The table lists the elastic constant C11, Debye temperature and mean nearest-neighbour distance of 11 crystals that contain tellurium, calculated with optB88-vdW in CP2K 2026.2.

| crystal | C11 (GPa) | elastic Debye temperature (K) | mean nearest-neighbour distance (Å) |
|---|---|---|---|
| InCuTe2 (I-42d) | 58.4 | 185 | 2.69 |
| ZrSiTe (P4/nmm) | 173.0 | 295 | 2.81 |
| LiTaTe2 (P6_3/mmc) | 114.7 | 244 | 2.85 |
| PdTe (NiAs type) | 121.0 | 184 | 2.86 |
| Cd4Te3S (Pm-3m) | 96.5 | 209 | 3.01 |
| GeSn2Te2Se (P-3m1) | 80.4 | 238 | 3.08 |
| SnPbTeS (P4/mmm) | 75.8 | 211 | 3.14 |
| HgPbTe2 (R-3m) | 55.5 | 125 | 3.18 |
| LaTlTe2 (R-3m) | 54.5 | 161 | 3.32 |
| KLaTe2 (R-3m) | 54.9 | 186 | 3.33 |
| CsLaTe2 (R-3m) | 48.6 | 165 | 3.41 |

Elastic constant C11 and mean nearest-neighbour distance mostly run opposite: a higher elastic constant C11 usually means a smaller mean nearest-neighbour distance. An exception: the elastic constant C11 of PdTe is higher than that of InCuTe2 (121.0 GPa against 58.4 GPa), but its mean nearest-neighbour distance is larger (2.86 Å against 2.69 Å). Elastic constant C11: maximum 173.0 GPa (ZrSiTe), minimum 48.6 GPa (CsLaTe2). Of the crystals, 3 contain lanthanum. Their mean elastic constant C11 is 52.7 GPa, against 96.9 GPa for the others.